## Calculated density, Fermi velocity and Debye temperature for crystals that contain cobalt

For 13 crystals that contain cobalt we calculated the density, Fermi velocity and Debye temperature with PBEsol in VASP 6.6.1, and the table collects those values.

```
crystal	structure	density (g/cm³)	mean Fermi velocity (×10⁵ m/s)	elastic Debye temperature (K)
Co2BrN	P-4m2	6.5	1.5	255
CoSi	C2/m	6.8	2.3	613
Ti2MnCo	P4/mmm	6.9	2.6	494
CoPt	P4/mmm	16.3	3.9	393
MnFeCo	I4mm	8.6	2.8	492
Co2Ag	I4/mmm	9.9	3.6	378
AlGaCo	half-Heusler	5.9	5.7	390
CoNiW2	Pmmm	15.7	4.0	412
MnCoIrSi	F-43m	11.4	5.7	404
ZnCoRuGe	F-43m	10.0	5.4	419
Ti3Co	P4/mmm	5.8	2.3	427
NbCoRuMo	Pmmm	10.4	4.5	393
VCo2Sn	Heusler	9.1	1.5	393
```

For Fermi velocity and Debye temperature, there's no clear pattern across the table. The Debye temperature spans from 255 K for Co2BrN up to 613 K for CoSi.